We calculated the band gaps of 13 crystals of space group R3m that contain selenium with HSE03 in VASP. The table reports the results. The calculations start from structures relaxed with another method, PBEsol. Unlike the other columns, the mean atomic mass requires no calculation beyond the formula.

```
crystal      band gap (eV)  mean atomic mass (u)
Hg2TeSe               0.00                 151.9
HgPbTeSe              0.00                 153.6
GeSnTeSe              0.24                  99.5
Zn4HgTe2Se3           0.27                  95.4
CdHgSeS               0.60                 106.0
MgPbTeSe              0.77                 109.5
Cd2TeSe               0.91                 107.8
CdPbSeS               1.00                 107.7
Zn2TeSe               1.38                  84.3
Be3CdSeS3             1.45                  39.3
ZnCdTeSe              1.51                  96.1
ZnCdSe2               1.59                  83.9
Mg2TeSe               2.41                  63.8
```

The series Zn2TeSe 1.38 eV, Cd2TeSe 0.91 eV, Hg2TeSe 0.00 eV replaces one element by its heavier homologues. Each replacement lowers the band gap. As a rule, a larger band gap goes with a lower mean atomic mass, though the rule need not hold for every pair. Compare CdPbSeS with Zn4HgTe2Se3. The band gap is 1.00 eV for CdPbSeS and 0.27 eV for Zn4HgTe2Se3. The mean atomic mass, however, is 107.7 u for CdPbSeS and 95.4 u for Zn4HgTe2Se3, so it is higher for CdPbSeS. A further exception appears when MgPbTeSe is compared with GeSnTeSe. Here MgPbTeSe shows the larger band gap (0.77 eV against 0.24 eV). Yet its mean atomic mass of 109.5 u is higher than the 99.5 u found for GeSnTeSe. For the 4 crystals that contain mercury, the mean band gap is 0.22 eV. It is 1.25 eV for all other crystals. Such calculations cannot establish that all of these crystals can be made. Some of them have only been described on paper.